In the table, 8 crystals of three elements are listed together with their elastic constant C11, elastic constant C44, shear modulus and density, obtained from PBE calculations performed in CP2K.

```json
[
  {"crystal": "TaRh6W", "structure": "P4/mmm", "C11 (GPa)": 444, "C44 (GPa)": 194, "shear modulus (GPa)": 163.12, "density (g/cm³)": 13.9},
  {"crystal": "VAlFe2", "structure": "Heusler", "C11 (GPa)": 407, "C44 (GPa)": 139, "shear modulus (GPa)": 139.59, "density (g/cm³)": 6.8},
  {"crystal": "AgAuPd2", "structure": "Heusler", "C11 (GPa)": 139, "C44 (GPa)": 86, "shear modulus (GPa)": 26.66, "density (g/cm³)": 12.9},
  {"crystal": "TiSi2C3", "structure": "I-4m2", "C11 (GPa)": 398, "C44 (GPa)": 75, "shear modulus (GPa)": 88.40, "density (g/cm³)": 3.4},
  {"crystal": "Ti2NbPt", "structure": "Heusler", "C11 (GPa)": 284, "C44 (GPa)": 58, "shear modulus (GPa)": 67.49, "density (g/cm³)": 9.9},
  {"crystal": "Ga2AsP", "structure": "R3m", "C11 (GPa)": 137, "C44 (GPa)": 41, "shear modulus (GPa)": 46.07, "density (g/cm³)": 4.5},
  {"crystal": "InPS4", "structure": "I-4", "C11 (GPa)": 32, "C44 (GPa)": 17, "shear modulus (GPa)": 11.61, "density (g/cm³)": 2.9},
  {"crystal": "BaCd2Sb2", "structure": "P-3m1", "C11 (GPa)": 66, "C44 (GPa)": 10, "shear modulus (GPa)": 15.82, "density (g/cm³)": 5.9}
]
```

When the crystals are compared in pairs, the one with the higher density usually also has the higher elastic constant C44. Compare BaCd2Sb2 and TiSi2C3: the density is higher for BaCd2Sb2 (5.9 g/cm³ against 3.4 g/cm³), whereas the elastic constant C44 of BaCd2Sb2 is lower (10 GPa against 75 GPa). This does not follow the tendency.